Calculated band gap and ionisation energy for films that contain arsenic

The table lists band gap and ionisation energy for 9 films that contain arsenic, all calculated with LDA in GPAW. Relaxation of the structures had been done with r2SCAN, ahead of the calculations listed here.

| crystal | crystal structure | film | band gap (eV) | ionisation energy (eV) |
|---|---|---|---|---|
| AlGaSbAs(11-20) | R3m | 6.3 Å | 0.175 | 5.06 |
| GaIn2SbAs2(010) | Imm2 | 6.4 Å | 0.266 | 4.69 |
| Ga3In3Sb2As4(010) | Cm | 12.8 Å | 0.478 | 4.70 |
| BaCdAsF(100) | P4/nmm | 8.8 Å | 0.813 | 3.71 |
| MgBe2As2(11-20) | P-3m1 | 11.3 Å | 0.881 | 4.88 |
| AlGa4As5(11-20) | R3m | 8.1 Å | 1.042 | 5.17 |
| GaAlAs2(100) | Pmn2_1 | 8.0 Å | 1.060 | 5.38 |
| AlGaAsP(11-20) | P3m1 | 9.8 Å | 1.374 | 5.52 |
| Al2GaAsP2(010) | Imm2 | 3.9 Å | 1.978 | 5.83 |

Of the crystals listed, Al2GaAsP2(010) had the highest ionisation energy, 5.83 eV, and BaCdAsF(100) the lowest ionisation energy, 3.71 eV. A tendency showed between ionisation energy and band gap: the two mostly rose together. The comparison of AlGaSbAs(11-20) with BaCdAsF(100) ran the other way. With 5.06 eV against 3.71 eV, AlGaSbAs(11-20) had the higher ionisation energy, yet its band gap of 0.175 eV was smaller than the 0.813 eV of BaCdAsF(100). Of the crystals listed, 5 contain aluminium. Their mean ionisation energy was 5.39 eV, that of the others 4.50 eV.